The table lists the maximum zone-centre phonon frequency without LO shift and Young's modulus of 17 crystals of space group C2/m, calculated with PET-OMat-S in UPET 0.3.1.

\begin{tabular}{lrr}
\hline
crystal & max. phonon at Γ, no LO shift (cm⁻¹) & Young's modulus (GPa) \\
\hline
HfTi3C4 & 701.19 & 383.96 \\
Sc7AlN8 & 668.51 & 351.32 \\
Nb5C2N3 & 648.19 & 354.00 \\
ZrTa4C5 & 640.12 & 458.34 \\
Y2Sc3AlN6 & 615.65 & 292.70 \\
Na2CoRuO4 & 529.23 & 109.01 \\
ZrVCo4Si4 & 516.05 & 213.40 \\
CaHfNi4Si4 & 444.06 & 164.51 \\
Zr2ZnAl2Ni & 363.38 & 141.81 \\
TiTaAl6 & 341.58 & 202.78 \\
MnFe6 & 304.96 & 207.49 \\
Ga4Ni3 & 271.73 & 85.61 \\
CrW7 & 247.99 & 347.74 \\
Co6Ru & 235.89 & 232.98 \\
Sr2CaMgCu4As4 & 233.06 & 90.27 \\
Cu3AuSn4 & 210.73 & 80.96 \\
Cu3Au2 & 201.12 & 76.26 \\
\hline
\end{tabular}

At 458.34 GPa, the Young's modulus of ZrTa4C5 is the highest. At 76.26 GPa, that of Cu3Au2 is the lowest. As a tendency, the maximum zone-centre phonon frequency without LO shift is higher where the Young's modulus is higher. CrW7 breaks this tendency: its Young's modulus is higher than that of Na2CoRuO4 (347.74 GPa against 109.01 GPa), yet its maximum zone-centre phonon frequency without LO shift is lower (247.99 cm⁻¹ against 529.23 cm⁻¹). Nb5C2N3 and CrW7 nearly match in Young's modulus (354.00 GPa, 347.74 GPa). In maximum zone-centre phonon frequency without LO shift they clearly do not (648.19 cm⁻¹, 247.99 cm⁻¹). The mean Young's modulus is 398.77 GPa among the 3 crystals that contain carbon and 185.49 GPa among the rest.